Table of lattice parameter a, density and bulk modulus for crystals of the CsCl type

Table lists 15 crystals of the CsCl type with lattice parameter a, density and bulk modulus, calculated with PBEsol in GPAW 26.7.0. Mean atomic mass: taken from the formula, not computed.

```
crystal  a (Å)  density (g/cm³)  mean atomic mass (u)  bulk modulus (GPa)
NiSi     2.810             6.49                    43                 194
TiFe     2.920             6.91                    52                 212
LiPd     2.955             7.30                    57                  84
RuSi     2.915             8.66                    65                 276
AlRh     2.982             8.13                    65                 209
MgPd     3.143             6.99                    65                 106
CoGe     2.887             9.08                    66                 177
ScAg     3.380             6.57                    76                  93
CsCl     4.064             4.17                    84                  19
LaZn     3.690             6.75                   102                  53
TaCo     3.044            14.12                   120                 187
InTe     3.772             7.50                   121                  47
LaCd     3.860             7.26                   126                  51
YIr      3.382            12.07                   141                 144
LaHg     3.850             9.88                   170                  58
```

Of all entries, RuSi has the highest bulk modulus and CsCl the lowest (276 GPa and 19 GPa). In most rows a higher bulk modulus goes with a smaller lattice parameter a. AlRh vs CoGe: the bulk modulus of AlRh is higher (209 GPa vs 177 GPa), its lattice parameter a larger (2.982 Å vs 2.887 Å). Contrary to the trend. Bulk modulus along the group: LaZn 53 GPa, LaCd 51 GPa, LaHg 58 GPa. Not monotonic. 3 crystals contain lanthanum. Their mean bulk modulus is 54 GPa, against 146 GPa for the rest.